Calculations with r2SCAN+D3(BJ)-ATM in the unnamed code have given us the lattice parameter a, static permittivity and formation energy of 8 crystals of space group Fm-3m that contain oxygen, which are set out in the table below. The mean atomic mass in the table is not a result of the calculations but follows directly from the formula. The calculations do not establish that all of these crystals can be made, and some of them are purely hypothetical.

| crystal | a (Å) | static relative permittivity | formation energy (eV/atom) | mean atomic mass (u) |
|---|---|---|---|---|
| Ba2ScTaO6 | 8.22 | 36.43 | -3.55 | 59.7 |
| Sr2ScNbO6 | 8.08 | 106.21 | -3.45 | 40.9 |
| Sr2HfSiO6 | 7.72 | 20.58 | -3.44 | 47.8 |
| Ba2TaAlO6 | 7.96 | 23.32 | -3.34 | 57.9 |
| Sr2NbAlO6 | 7.77 | 24.85 | -3.34 | 39.1 |
| Sr2HfGeO6 | 7.88 | 25.17 | -3.13 | 52.2 |
| Sr2HfSnO6 | 8.16 | 55.66 | -3.10 | 56.8 |
| Sr2NbGaO6 | 7.88 | 33.05 | -3.02 | 43.4 |

On the whole, crystals with a higher static permittivity also tend to have a larger lattice parameter a, although the trend is not without exceptions. This tendency does not hold everywhere. Sr2ScNbO6 has a higher static permittivity than Ba2ScTaO6 (106.21 against 36.43), yet its lattice parameter a of 8.08 Å is smaller than the 8.22 Å of Ba2ScTaO6. Among these crystals, Sr2ScNbO6 has the highest static permittivity, at 106.21, while Sr2HfSiO6 has the lowest, at 20.58.